### Computed distance to the site's neighbours, maximum atomic spin moment and maximum gap near the Fermi level for point defects in crystals that contain tin

This entry records the distance to the site's neighbours, maximum atomic spin moment and maximum gap near the Fermi level of 11 point defects in crystals that contain tin. The values came from r2SCAN+D3(BJ) calculations run in the unnamed plane-wave code.

| crystal | crystal structure | defect | mean distance to neighbours (Å) | max. spin moment of an atom (μB) | max. gap near the Fermi level (eV) |
|---|---|---|---|---|---|
| SnF4 | I4/mmm | In-doped, cell of 25 atoms | 2.08 | 0.29 | 4.26 |
| Mg2SiSnO6 | R3 | B-doped, cell of 40 atoms | 2.17 | 0.23 | 3.83 |
| Si3SnO8 | Immm | Bi-doped, cell of 48 atoms | 2.10 | 0.15 | 1.99 |
| Ga2SnI6 | R3 | In-doped, cell of 36 atoms | 3.19 | 0.33 | 1.46 |
| MgSnO2 | Cm | N-doped, cell of 32 atoms | 2.16 | 0.19 | 1.20 |
| SnS2 | R-3m | Rh-doped, cell of 36 atoms | 2.39 | 0.18 | 1.11 |
| ZnSn3O4 | I4mm | Ga-doped, cell of 32 atoms | 2.02 | 0.12 | 0.61 |
| CdSn2O3 | C2/m | N-doped, cell of 36 atoms | 2.16 | 0.12 | 0.61 |
| SnSeS | P2/m | P-doped, cell of 24 atoms | 2.58 | 0.37 | 0.60 |
| Cd2SnO4 | Pbam | Ag-doped, cell of 28 atoms | 2.37 | 0.42 | 0.53 |
| SnO2 | rutile | 6.25% As | 2.44 | 0.44 | 0.38 |

A larger maximum atomic spin moment tended to go with a larger distance to the site's neighbours in this table. In-doped SnF4 and Rh-doped SnS2 were one exception. Although In-doped SnF4 had the larger maximum atomic spin moment (0.29 μB, against 0.18 μB for Rh-doped SnS2), its distance to the site's neighbours of 2.08 Å was smaller than the 2.39 Å of Rh-doped SnS2. Another exception was found for Ag-doped Cd2SnO4 and In-doped Ga2SnI6. Ag-doped Cd2SnO4 showed a larger maximum atomic spin moment than In-doped Ga2SnI6, 0.42 μB against 0.33 μB, while its distance to the site's neighbours was smaller, 2.37 Å against 3.19 Å.